The values of mean nearest-neighbour distance, minimum direct gap and surface energy in this table are calculated, not measured. They come from r2SCAN runs in VASP 6.6.1 for 10 films with (001) faces that contain sulfur.

\begin{tabular}{lrrrrr}
\hline
crystal & crystal structure & film & mean nearest-neighbour distance (Å) & minimum direct gap (eV) & surface energy (J/m²) \\
\hline
RhSbS(001) & P2\_13 & 9.0 Å & 2.4016 & 0.5 & 1.046 \\
ZnS(001) & P4\_2/mnm & 3.8 Å & 2.1968 & 3.8 & 0.504 \\
AlGaS3(001) & C2/m & 13.5 Å & 2.2595 & 2.0 & 0.740 \\
AgPbAsS3(001) & P2\_1/c & 10.8 Å & 2.4028 & 2.0 & 0.276 \\
Na4ZnCdS4(001) & I222 & 5.4 Å & 2.5766 & 2.9 & 0.344 \\
PbS(001) & rock salt & 8.9 Å & 2.8774 & 1.3 & 0.301 \\
CsGaS2(001) & C2/c & 5.5 Å & 2.5115 & 3.4 & 0.397 \\
OsS2(001) & Pa-3 & 5.6 Å & 2.2608 & 0.9 & 1.478 \\
KSbS2(001) & C2/c & 8.8 Å & 2.6114 & 1.6 & 0.170 \\
Na3SbS4(001) & I-43m & 7.1 Å & 2.5452 & 2.7 & 0.254 \\
\hline
\end{tabular}

Crystals with a larger mean nearest-neighbour distance mostly have a lower surface energy. The tendency has exceptions. RhSbS(001) has a larger mean nearest-neighbour distance than ZnS(001), at 2.4016 Å against 2.1968 Å. Yet its surface energy is higher, at 1.046 J/m² against 0.504 J/m². A similar mean nearest-neighbour distance does not mean a similar surface energy. AlGaS3(001) has 2.2595 Å and 0.740 J/m², while OsS2(001) has 2.2608 Å and 1.478 J/m². The surface energy is highest for OsS2(001), with 1.478 J/m². It is lowest for KSbS2(001), with 0.170 J/m².